**Overview of mean nearest-neighbour distance, formation energy and density in crystals of space group P6_3/mmc that contain tellurium**

For 12 crystals of space group P6_3/mmc that contain tellurium, the mean nearest-neighbour distance, formation energy and density were calculated with PBE in VASP. The results are given below. The mean atomic mass is not a calculated result but follows directly from the formula.

```
crystal   mean nearest-neighbour distance (Å)  formation energy (eV/atom)  mean atomic mass (u)  density (g/cm³)
KLiTe2                                 3.0604                       -0.69                    75              3.5
CsLiTe2                                3.1364                       -0.68                    99              3.9
BaZrTe3                                3.1091                       -1.17                   122              5.8
HgTe                                   2.8108                       -0.02                   164              7.2
Ni2SbTe2                               2.5892                       -0.27                    99              7.6
Na2Te                                  3.1830                       -0.86                    58              3.4
NaAuTe                                 2.9680                       -0.54                   116              6.9
RbLiTe2                                3.0967                       -0.68                    87              3.7
NaLiTe2                                2.9855                       -0.67                    71              4.0
GaInTe3                                2.8591                       -0.10                   113              5.7
CdTe                                   2.8498                       -0.31                   120              5.7
SrTiTe3                                2.9747                       -0.93                   104              5.5
```

Ranked by formation energy, the crystals largely fall in the reverse order in mean nearest-neighbour distance, but the match is not exact. CsLiTe2 is an exception to this: its formation energy is higher than that of SrTiTe3 (-0.68 eV/atom against -0.93 eV/atom), yet its mean nearest-neighbour distance is larger (3.1364 Å against 2.9747 Å). With PBE, densities usually come out slightly too low, because the calculated volumes are slightly larger than measured.